Below are the volume per atom and density of 16 crystals with the zinc-blende structure, as calculated using B3LYP in VASP.

| crystal | volume per atom (Å³) | density (g/cm³) |
|---|---|---|
| BeS | 14.7 | 2.3 |
| GaF | 23.5 | 3.1 |
| GaSb | 30.3 | 5.2 |
| HfN | 14.9 | 10.7 |
| CdTe | 37.3 | 5.3 |
| SnSe | 40.1 | 4.1 |
| AuW | 25.1 | 12.6 |
| BAs | 14.1 | 5.1 |
| ZnSe | 24.3 | 4.9 |
| GaAs | 24.0 | 5.0 |
| InP | 26.8 | 4.5 |
| GaN | 11.8 | 5.9 |
| SiO | 15.8 | 2.3 |
| GaP | 21.2 | 3.9 |
| BN | 5.9 | 3.5 |
| BeTe | 23.3 | 4.9 |

The series GaN 5.9 g/cm³, GaP 3.9 g/cm³, GaAs 5.0 g/cm³, GaSb 5.2 g/cm³ moves one element down its group, and the density changes direction along the way. Comparing density with volume per atom across the table shows no obvious pattern. Mean atomic mass in u, divided by volume per atom in Å³ and multiplied by 1.6605, gives the density in g/cm³.